Crystals that contain hafnium: volume per atom, elastic constant C33 and Young's modulus

Calculations with PET-MAD-S 1.6, performed in UPET, provide the volume per atom, elastic constant C33 and Young's modulus of the 8 crystals that contain hafnium tabulated below.

\begin{tabular}{lrrr}
\hline
crystal & volume per atom (Å³) & C33 (GPa) & Young's modulus (GPa) \\
\hline
Hf2CuAuSi4 (P-4m2) & 15.87 & 170 & 189.83 \\
Ba2ZrHfO6 (P4/mmm) & 14.70 & 322 & 253.63 \\
HfSiC2 (P-4m2) & 12.85 & 200 & 165.56 \\
ZrHfCN (P4/mmm) & 12.35 & 508 & 383.09 \\
ZrHf3N4 (R-3m) & 11.77 & 343 & 327.38 \\
Hf2TaNbC4 (P4/mmm) & 11.74 & 567 & 408.68 \\
HfTa3C4 (P4/mmm) & 11.40 & 595 & 368.96 \\
Hf2Mo2CN3 (R-3m) & 11.18 & 424 & 353.69 \\
\hline
\end{tabular}

Crystals with a higher elastic constant C33 tend to have a smaller volume per atom, although the relation is not strict. Against this tendency, Hf2TaNbC4 has a higher elastic constant C33 than Hf2Mo2CN3 (567 GPa and 424 GPa) but a larger volume per atom (11.74 Å³ and 11.18 Å³). Among the entries, Hf2CuAuSi4 has the largest volume per atom, at 15.87 Å³, and Hf2Mo2CN3 has the smallest volume per atom, at 11.18 Å³.